Mean nearest-neighbour distance and surface energy for films that contain oxygen

For 12 films that contain oxygen, the mean nearest-neighbour distance and surface energy were calculated in SevenNet with SevenNet-l3i5+D3(BJ). The results are tabulated here.

```json
[
  {"crystal": "La2SO2(10-11)", "crystal structure": "P-3m1", "film": "6.2 Å", "mean nearest-neighbour distance (Å)": 2.46, "surface energy (J/m²)": 0.774},
  {"crystal": "HfO2(100)", "crystal structure": "P4_2/nmc", "film": "8.9 Å", "mean nearest-neighbour distance (Å)": 2.06, "surface energy (J/m²)": 1.801},
  {"crystal": "GaInO3(0001)", "crystal structure": "R-3", "film": "9.4 Å", "mean nearest-neighbour distance (Å)": 2.00, "surface energy (J/m²)": 1.286},
  {"crystal": "Li2TaNbO6(11-20)", "crystal structure": "R-3", "film": "7.7 Å", "mean nearest-neighbour distance (Å)": 1.94, "surface energy (J/m²)": 1.346},
  {"crystal": "AgAsO2(001)", "crystal structure": "C2", "film": "18.9 Å", "mean nearest-neighbour distance (Å)": 1.92, "surface energy (J/m²)": 0.505},
  {"crystal": "GeSnO4(100)", "crystal structure": "P-42_1m", "film": "7.0 Å", "mean nearest-neighbour distance (Å)": 1.91, "surface energy (J/m²)": 1.201},
  {"crystal": "LiTaO3(11-20)", "crystal structure": "R3c", "film": "5.1 Å", "mean nearest-neighbour distance (Å)": 1.88, "surface energy (J/m²)": 1.299},
  {"crystal": "Ga2O3(0001)", "crystal structure": "R-3c", "film": "6.7 Å", "mean nearest-neighbour distance (Å)": 1.88, "surface energy (J/m²)": 1.130},
  {"crystal": "AlAgO2(010)", "crystal structure": "Pna2_1", "film": "6.9 Å", "mean nearest-neighbour distance (Å)": 1.87, "surface energy (J/m²)": 1.610},
  {"crystal": "TiO2(110)", "crystal structure": "Pbcn", "film": "10.5 Å", "mean nearest-neighbour distance (Å)": 1.85, "surface energy (J/m²)": 1.247},
  {"crystal": "AlGaO3(10-11)", "crystal structure": "R-3", "film": "8.1 Å", "mean nearest-neighbour distance (Å)": 1.81, "surface energy (J/m²)": 2.019},
  {"crystal": "Ag2CO3(001)", "crystal structure": "P2_1/m", "film": "9.8 Å", "mean nearest-neighbour distance (Å)": 1.59, "surface energy (J/m²)": 0.532}
]
```

No clear relation between the mean nearest-neighbour distance and the surface energy is seen in this table.